**Minimum direct gaps of crystals of three elements**

The minimum direct gaps shown for these 10 crystals of three elements are calculated values, obtained with PBE in CP2K. Before these calculations, the crystal structures were relaxed with PBEsol. The mean atomic mass is not a calculated result. It follows directly from the chemical formula.

| crystal | structure | minimum direct gap (eV) | mean atomic mass (u) |
|---|---|---|---|
| TlBiTe2 | R-3m | 0.2 | 167 |
| NbCuO3 | R-3c | 0.4 | 41 |
| WTeO6 | P4/mbm | 0.5 | 51 |
| ZnRh2O4 | spinel | 0.9 | 48 |
| Mg2AsI | P3m1 | 1.6 | 63 |
| LiSbO2 | C2/c | 2.0 | 40 |
| Si3GeO8 | Immm | 3.7 | 24 |
| Na4H3F | P4/mmm | 4.7 | 14 |
| Al2SiO5 | Cmcm | 5.6 | 20 |
| YPO4 | I4_1/amd | 6.1 | 31 |

As a rule, though not without exceptions, the mean atomic mass is lower where the minimum direct gap is larger. Mg2AsI and NbCuO3 do not fit the pattern. The minimum direct gap of Mg2AsI, 1.6 eV, is larger than that of NbCuO3, 0.4 eV, but its mean atomic mass is higher: 63 u versus 41 u. TlBiTe2 has the smallest minimum direct gap in the set, 0.2 eV, while that of YPO4 is the largest, at 6.1 eV.